### Films that contain titanium: surface energy and band gap

The unnamed code was used with r2SCAN+rVV10 for all entries. The table holds surface energy and band gap. It covers 13 films that contain titanium.

| crystal | crystal structure | film | surface energy (J/m²) | band gap (eV) |
|---|---|---|---|---|
| Hf2TiC3(110) | I4/mmm | 9.1 Å | 2.05 | 0.0 |
| ZrTiO4(100) | Pmma | 9.7 Å | 1.10 | 2.6 |
| KLaTiO4(100) | P4/nmm | 9.5 Å | 1.11 | 3.0 |
| MgTiO3(0001) | R-3 | 18.5 Å | 1.40 | 4.0 |
| Cs2TiBr3Cl3(11-20) | R3m | 11.1 Å | 0.20 | 1.9 |
| Ti3Pb2O8(110) | C2/m | 10.6 Å | 0.76 | 2.7 |
| HfTiSi2Ge2(110) | F222 | 10.7 Å | 2.16 | 0.0 |
| HfTiO4(100) | C2/m | 5.1 Å | 1.32 | 3.2 |
| TiSi(010) | Cmmm | 16.8 Å | 1.43 | 0.0 |
| ZrTi3O8(100) | Cmmm | 9.9 Å | 1.23 | 1.9 |
| ZrHfTiN3(010) | Imm2 | 9.0 Å | 1.86 | 0.0 |
| ZrTi5N6(100) | C2/m | 12.8 Å | 2.05 | 0.0 |
| TiFe2Si(110) | Heusler | 9.9 Å | 3.34 | 0.0 |

TiFe2Si(110) has the highest surface energy in the table, at 3.34 J/m². Cs2TiBr3Cl3(11-20) has the lowest, at 0.20 J/m². Compare the surface energy with the band gap. Crystals with a higher surface energy mostly have a smaller band gap. This is a tendency, not a rule. MgTiO3(0001) and Cs2TiBr3Cl3(11-20) break this trend. MgTiO3(0001) has the higher surface energy of the two, 1.40 J/m² against 0.20 J/m². Yet its band gap is larger: 4.0 eV against 1.9 eV. Averages help here. The 3 crystals that contain silicon reach a mean surface energy of 2.31 J/m². The rest give a mean of 1.31 J/m².